A table of computed mean nearest-neighbour distance and surface energy for films that contain lithium

We report the mean nearest-neighbour distance and surface energy of 6 films that contain lithium. All values were computed with MACE-MPA-0 in MACE.

```
crystal           crystal structure    film  mean nearest-neighbour distance (Å)  surface energy (J/m²)
LiSi2N3(110)                 Cmc2_1   9.2 Å                               1.7606                    1.8
Li2SnN2(11-20)                P-3m1   4.9 Å                               2.0805                    1.4
LiGaPb2O6(10-10)              P-31m   9.3 Å                               1.9547                    0.9
LiZn3(0001)                P6_3/mmc   6.4 Å                               2.7471                    0.7
LiTiO2(110)                  P4/mmm  10.5 Å                               2.0112                    0.5
LiGaO2(110)                  P4/mmm   6.4 Å                               1.9463                    0.3
```

At 2.7471 Å, LiZn3(0001) shows the largest mean nearest-neighbour distance of the set. LiSi2N3(110) shows the smallest, with 1.7606 Å. In this set, the mean nearest-neighbour distance does not follow the surface energy in any clear way.